# Computed minimum direct gap, electron affinity and ionisation energy across single layers

The table below lists the minimum direct gap, electron affinity and ionisation energy of 17 single layers, all calculated with PBE in GPAW.

\begin{tabular}{lrrr}
\hline
crystal & minimum direct gap (eV) & electron affinity (eV) & ionisation energy (eV) \\
\hline
GeSeS & 0.715 & 5.79 & 5.811 \\
SnTe & 0.741 & 3.40 & 4.139 \\
Bi2As4Te3Se6 & 0.750 & 4.83 & 5.530 \\
BiSb5Se9 & 0.757 & 5.00 & 5.501 \\
Ge2Sb2S5 & 0.758 & 4.92 & 5.564 \\
In2PBr & 0.861 & 5.34 & 5.644 \\
Sc4Se3O3 & 0.902 & 4.66 & 5.487 \\
Y2Te2S & 1.381 & 4.96 & 5.696 \\
InBiS3 & 1.825 & 4.76 & 6.491 \\
PtSn2S6 & 1.910 & 4.89 & 6.374 \\
InAgI2 & 2.210 & 3.47 & 5.567 \\
TeO2 & 2.787 & 3.27 & 6.056 \\
YBiI6 & 3.018 & 3.60 & 6.611 \\
BiBr3 & 3.076 & 4.31 & 7.276 \\
CdSnCl4 & 3.407 & 3.78 & 6.828 \\
PbF2 & 4.605 & 3.58 & 6.978 \\
LuYCl6 & 5.193 & 3.17 & 8.334 \\
\hline
\end{tabular}

- The largest minimum direct gap in this set belongs to LuYCl6 (5.193 eV). The smallest belongs to GeSeS (0.715 eV).
- As a rule of thumb for this set, the larger the minimum direct gap, the higher the ionisation energy, with some exceptions.
- An example that goes the other way: the minimum direct gap of Sc4Se3O3 (0.902 eV) is larger than that of GeSeS (0.715 eV), and still Sc4Se3O3 has a lower ionisation energy, 5.487 eV compared with 5.811 eV.